Here are 17 films that contain magnesium with their ionisation energy and minimum direct gap. Every value comes from an HSE06@PBE calculation run in GPAW. Before these calculations, the structures had been relaxed with PBEsol.

| crystal | crystal structure | film | ionisation energy (eV) | minimum direct gap (eV) |
|---|---|---|---|---|
| MgZn2O3(010) | Imm2 | 9.7 Å | 7.66 | 3.53 |
| K2MgCl4(100) | I4/mmm | 4.9 Å | 7.51 | 6.37 |
| MgZn3S4(11-20) | P3m1 | 7.7 Å | 7.05 | 4.02 |
| MgSnO3(0001) | R-3 | 4.7 Å | 6.90 | 4.86 |
| MgBeO2(11-20) | P3m1 | 13.5 Å | 6.53 | 5.04 |
| MgSiP2(010) | Pna2_1 | 4.0 Å | 6.41 | 2.45 |
| MgZnO2(11-20) | R-3m | 6.0 Å | 6.24 | 2.80 |
| Mg2ZnS3(11-20) | P-3m1 | 7.3 Å | 6.00 | 2.66 |
| Mg2HgTe2Se(100) | Imm2 | 9.0 Å | 5.91 | 2.24 |
| MgZn2Te2Se(010) | Imm2 | 8.6 Å | 5.88 | 2.34 |
| CaMgS2(11-20) | R-3m | 3.8 Å | 5.74 | 3.57 |
| MgSiN2(11-20) | R3m | 7.7 Å | 5.70 | 2.83 |
| MgO2(11-20) | R-3m | 4.8 Å | 5.61 | 3.72 |
| MgPbO2(100) | P4/nmm | 4.0 Å | 5.55 | 2.82 |
| Mg2Be4P3N(010) | Cm | 5.3 Å | 5.33 | 1.52 |
| Mg2PbSe3(001) | – | 9 Å, Mg at the surface | 5.29 | 1.46 |
| NaMgAs(001) | P4/nmm | 14.2 Å | 3.39 | 1.70 |

MgZn2O3(010) has the highest ionisation energy in the table, at 7.66 eV, and NaMgAs(001) the lowest, at 3.39 eV. A higher ionisation energy mostly comes with a larger minimum direct gap. Not every crystal fits. MgSiP2(010) has an ionisation energy of 6.41 eV and MgO2(11-20) one of 5.61 eV, so the ionisation energy of MgSiP2(010) is higher. Yet the minimum direct gap of MgSiP2(010) is smaller: 2.45 eV against 3.72 eV. A further case involves Mg2HgTe2Se(100) and MgPbO2(100): although Mg2HgTe2Se(100) has the higher ionisation energy, 5.91 eV to the 5.55 eV of MgPbO2(100), the minimum direct gap of Mg2HgTe2Se(100) is smaller, 2.24 eV against 2.82 eV. Take MgZn2O3(010) and K2MgCl4(100). Their ionisation energies are almost equal, at 7.66 eV and 7.51 eV, while their minimum direct gaps, at 3.53 eV and 6.37 eV, are clearly different.